**Table of Debye temperature, Poisson's ratio and volume per atom for a set of crystals of four elements**

The table below lists the Debye temperature, Poisson's ratio and volume per atom of 17 crystals of four elements, all calculated with SevenNet-l3i5+D3(BJ) in SevenNet 0.13.0.

| crystal | structure | elastic Debye temperature (K) | Poisson's ratio | volume per atom (Å³) |
|---|---|---|---|---|
| ZrSi3Sn2O12 | P1 | 340.5 | 0.1975 | 14.72 |
| ScAl2GaN4 | P4mm | 828.9 | 0.2447 | 9.38 |
| Ca8BiAs3O2 | Amm2 | 309.1 | 0.2822 | 23.25 |
| Y2HfTiO7 | Imma | 552.6 | 0.2853 | 12.41 |
| Na2HfZnO4 | C2/m | 434.4 | 0.2866 | 11.56 |
| K2AgAuO4 | P-1 | 272.6 | 0.2998 | 15.62 |
| HfSi2SnO8 | I-4m2 | 590.0 | 0.3056 | 10.83 |
| LaY2ScO6 | R3 | 455.9 | 0.3063 | 14.25 |
| ScTaPb2O6 | Amm2 | 324.2 | 0.3141 | 13.85 |
| MgCdSn2O6 | R3 | 437.3 | 0.3167 | 12.31 |
| GeSnBi2O7 | Imma | 407.5 | 0.3304 | 12.99 |
| Ba2ZrPbO6 | I4/m | 344.3 | 0.3439 | 15.57 |
| LaLu2YO6 | Pm | 334.9 | 0.3474 | 13.75 |
| Zn5TeSe2S2 | I-4m2 | 250.1 | 0.3519 | 22.43 |
| Sr2ZrTiO6 | Amm2 | 385.9 | 0.3715 | 13.53 |
| MgCd3Te2Se2 | P3m1 | 156.5 | 0.3803 | 31.21 |
| CdAg2GeSe4 | I-42m | 143.5 | 0.4182 | 26.20 |

At the top of the range, the Debye temperature of ScAl2GaN4 is highest, at 828.9 K. At the bottom sits CdAg2GeSe4, with 143.5 K. As a rule, though not without exceptions, a crystal with a higher Debye temperature in this table has a smaller volume per atom. Compare LaY2ScO6 with GeSnBi2O7: the Debye temperature is higher for LaY2ScO6 (455.9 K against 407.5 K), while the volume per atom is larger (14.25 Å³ against 12.99 Å³). For the 3 entries that contain selenium, the mean Debye temperature comes to 183.4 K, while the remaining crystals average 429.9 K.